Computed band gaps for crystals that contain zirconium

Using VASP, the band gaps of 10 crystals that contain zirconium were calculated with SCAN. The results are tabulated below. The geometries used here were obtained from an earlier relaxation with PBE. No calculation is involved in the mean atomic mass, which is fixed by the formula.

| crystal | structure | band gap (eV) | mean atomic mass (u) |
|---|---|---|---|
| ZrHfO4 | Pban | 4.8 | 55.62 |
| ZrSiO4 | Pmmm | 1.9 | 30.55 |
| KLaZr2O6 | Pmm2 | 3.8 | 45.64 |
| ZrHfC2 | R-3m | 0.0 | 73.43 |
| ZrW2Mo | P2/m | 0.0 | 138.71 |
| ZrHfNbN3 | P-3m1 | 0.0 | 67.44 |
| Cs2ZrBr2F4 | P4/mmm | 0.0 | 65.87 |
| Sr2ZrHfO6 | C2/m | 4.2 | 54.09 |
| Zr2HfTaN4 | P3m1 | 0.0 | 74.74 |
| PbZrO3 | I4/mcm | 2.5 | 69.28 |

Where the mean atomic mass is higher, the band gap is usually smaller. Not all crystals follow this pattern. For ZrHfO4, the mean atomic mass is 55.62 u and thus higher than the 30.55 u of ZrSiO4, while the band gap of ZrHfO4 (4.8 eV) is larger than that of ZrSiO4 (1.9 eV). Among the listed crystals, 5 contain oxygen. Their mean band gap is 3.4 eV, compared with 0.0 eV for the rest.